The table lists band gaps for 13 crystals of space group R3, calculated with WC in GPAW. The crystal structures had been relaxed with r2SCAN before these calculations. Mean atomic mass comes from the formula alone, not from the calculations.

```json
[
  {"crystal": "Al3Pd4Pb", "mean atomic mass (u)": 89.2, "band gap (eV)": 0.00},
  {"crystal": "Ta2VMoO6", "mean atomic mass (u)": 60.5, "band gap (eV)": 0.00},
  {"crystal": "Cu3Au2PdSn6", "mean atomic mass (u)": 116.9, "band gap (eV)": 0.00},
  {"crystal": "Na2TaNbSe6", "mean atomic mass (u)": 79.4, "band gap (eV)": 0.68},
  {"crystal": "Ti2Al9NiPt3", "mean atomic mass (u)": 65.5, "band gap (eV)": 0.00},
  {"crystal": "ScGa2InO6", "mean atomic mass (u)": 39.5, "band gap (eV)": 2.75},
  {"crystal": "ScAl2GaO6", "mean atomic mass (u)": 26.5, "band gap (eV)": 4.61},
  {"crystal": "CuPdSn2", "mean atomic mass (u)": 101.8, "band gap (eV)": 0.00},
  {"crystal": "Al3Pd4Ge", "mean atomic mass (u)": 72.4, "band gap (eV)": 0.00},
  {"crystal": "Al2Se3", "mean atomic mass (u)": 58.2, "band gap (eV)": 0.93},
  {"crystal": "Na2TaNbO6", "mean atomic mass (u)": 41.6, "band gap (eV)": 2.80},
  {"crystal": "Ti3CuAgP6TeO24", "mean atomic mass (u)": 28.1, "band gap (eV)": 0.79},
  {"crystal": "ZnCdGe2O6", "mean atomic mass (u)": 41.9, "band gap (eV)": 1.27}
]
```

Mean band gap: 2.04 eV for the 6 crystals that contain oxygen, 0.23 eV for the rest. As a rule, though not without exceptions, a crystal with a higher mean atomic mass has a smaller band gap. The comparison between Na2TaNbSe6 and Ta2VMoO6 breaks the pattern. The mean atomic mass is 79.4 u for Na2TaNbSe6 and 60.5 u for Ta2VMoO6, but the band gap of Na2TaNbSe6, 0.68 eV, is larger than the 0.00 eV found for Ta2VMoO6. Na2TaNbO6 against Ti3CuAgP6TeO24 breaks the tendency too. The mean atomic mass of Na2TaNbO6 is higher (41.6 u vs. 28.1 u), but its band gap, 2.80 eV, is larger than the 0.79 eV of Ti3CuAgP6TeO24.